For 11 point defects in crystals that contain platinum, the defect formation energy, outward shift of the neighbours and maximum shift of a host atom were obtained from PBEsol calculations in Quantum ESPRESSO 7.5 and are collected in the following table.

\begin{tabular}{lrrrrr}
\hline
crystal & crystal structure & defect & defect formation energy (eV) & mean outward shift of neighbours (Å) & max. shift of a host atom (Å) \\
\hline
K2PtC2 & P-3m1 & Pt vacancy, cell of 29 atoms & 2.019 & 0.00 & 0.107 \\
PtRhO4 & Cmmm & Rh-on-Pt antisite, cell of 24 atoms & -1.085 & -0.01 & 0.018 \\
Ti4Pt4SiGe3 & Amm2 & Ti vacancy (site 1 of 3), cell of 23 atoms & 4.456 & -0.02 & 0.050 \\
PdPtGe & P-62m & Pt-on-Ge antisite (next to 3 Pd and 6 Pt), cell of 27 atoms & 3.277 & 0.09 & 0.189 \\
FeNi6Pt & P4/mmm & Ni vacancy (next to 8 Ni and 4 Pt), cell of 31 atoms & 1.448 & -0.02 & 0.072 \\
Cu3Pt & Cu3Au type & Cu-on-Pt antisite, cell of 32 atoms & -0.095 & -0.03 & 0.033 \\
YPtBi & R3m & Pt-on-Y antisite, −1.5\% biaxial strain in the (111) plane, cell of 24 atoms & 4.477 & -0.07 & 0.133 \\
PtMoO4 & Cmmm & Mo vacancy, cell of 23 atoms & 4.176 & 0.14 & 0.182 \\
MnPtSb & half-Heusler & Pt vacancy, cell of 23 atoms & 1.883 & -0.12 & 0.126 \\
PdPt & R-3m & Pt vacancy, cell of 31 atoms & 1.510 & -0.06 & 0.066 \\
AuPt & R-3m & Au-on-Pt antisite, cell of 32 atoms & 0.085 & 0.02 & 0.025 \\
\hline
\end{tabular}

No clear relation between the maximum shift of a host atom and the outward shift of the neighbours is apparent in this table. The largest outward shift of the neighbours in the table is found for the Mo vacancy in PtMoO4 (0.14 Å), and the smallest for the Pt vacancy in MnPtSb (-0.12 Å).

Only neutral defects are treated here. Their energies are referenced to the pure elements, with which atoms are exchanged.